## Point defects in crystals that contain carbon: calculated substitution energy and distance to the site's neighbours

This table collects our PET-OMat-S results for the substitution energy and distance to the site's neighbours of 9 point defects in crystals that contain carbon. We run all calculations in UPET.

| crystal | crystal structure | defect | substitution energy (eV) | mean distance to neighbours (Å) |
|---|---|---|---|---|
| Cr2AlC | P6_3/mmc | Zn-doped, cell of 32 atoms | 0.57 | 2.760 |
| SiC7 | P-42m | H-doped, +0.8% biaxial strain in the (001) plane, cell of 32 atoms | 0.31 | 1.755 |
| Nb2C | CdI2 type | Mn-doped, cell of 27 atoms | 1.26 | 2.073 |
| HfC | rock salt | Bi-doped, cell of 32 atoms | 7.69 | 2.438 |
| Si3C | P-4m2 | Co-doped, cell of 32 atoms | -0.76 | 2.018 |
| CrC | rock salt | Nb-doped, cell of 32 atoms | -0.16 | 2.132 |
| HfTa3C4 | Pm-3m | B-doped, cell of 32 atoms | -0.12 | 2.268 |
| ZrHfC | Pmn2_1 | Ti-doped, cell of 24 atoms | 0.22 | 2.193 |
| Al6C3N2 | R-3m | Fe-doped, cell of 44 atoms | 1.74 | 1.884 |

No clear tendency connects distance to the site's neighbours and substitution energy in the table.

All defects here are neutral. Their energies assume that atoms are exchanged with the pure elements.